Calculations with r2SCAN in the unnamed plane-wave code gave the densities shown here. The table contains 11 crystals of space group P6_3/mmc. No calculation was needed for the mean atomic mass. The formula determines it.

| crystal | mean atomic mass (u) | density (g/cm³) |
|---|---|---|
| Sc | 45 | 2.76 |
| Al | 27 | 2.81 |
| TiSi | 38 | 3.06 |
| InSe | 97 | 5.19 |
| GaSb | 96 | 5.65 |
| In | 115 | 7.21 |
| Mo | 96 | 10.00 |
| Ag | 108 | 10.35 |
| Pd | 106 | 11.82 |
| Hf | 178 | 13.16 |
| Ir3Mo | 168 | 19.40 |

- The highest density in the table belongs to Ir3Mo, at 19.40 g/cm³. The lowest belongs to Sc, at 2.76 g/cm³.
- The mean atomic mass mostly rises with the density. Crystals with a higher density usually show a higher mean atomic mass.
- Pd and In go against this tendency. Pd has the higher density of the two (11.82 g/cm³ against 7.21 g/cm³). Yet its mean atomic mass is lower (106 u against 115 u).
- Density is mean atomic mass over volume per atom. In has heavier atoms than Pd. Its volume per atom is larger, at 26.5 Å³ against 14.9 Å³. This outweighs the mass, so In is less dense.